Below are 8 copper vacancies with their defect formation energy, outward shift of the neighbours and maximum shift of a host atom. The values come from PBEsol calculations run in Quantum ESPRESSO.

\begin{tabular}{lrrrrr}
\hline
crystal & crystal structure & defect & defect formation energy (eV) & mean outward shift of neighbours (Å) & max. shift of a host atom (Å) \\
\hline
Cu2O & R-3m & Cu vacancy (4-fold site), cell of 23 atoms & -0.1 & -0.003 & 0.070 \\
CuAuO & Cmme & Cu vacancy, cell of 23 atoms & 0.3 & -0.190 & 0.191 \\
Zr2CuSe4 & spinel & Cu vacancy, cell of 27 atoms & -0.3 & -0.052 & 0.064 \\
GaInCu2O4 & P-3m1 & Cu vacancy, cell of 31 atoms & 1.1 & 0.061 & 0.105 \\
CaCu5 & P6/mmm & Cu vacancy (8-fold site), cell of 35 atoms & 1.1 & -0.002 & 0.037 \\
CuSe2 & Pnnm & Cu vacancy, cell of 23 atoms & 0.4 & -0.024 & 0.084 \\
Cu3Ag & Cu3Au type & Cu vacancy, cell of 31 atoms & 1.0 & -0.015 & 0.115 \\
Ba2CuClO2 & R-3m & Cu vacancy, cell of 23 atoms & 1.9 & 0.298 & 0.298 \\
\hline
\end{tabular}

Where the defect formation energy is higher, the outward shift of the neighbours is mostly larger too. The Cu vacancy in CuSe2 and the Cu vacancy in Cu2O go against this. Although the Cu vacancy in CuSe2 has the higher defect formation energy of the two (0.4 eV and −0.1 eV), its outward shift of the neighbours of −0.024 Å is smaller than the −0.003 Å of the Cu vacancy in Cu2O.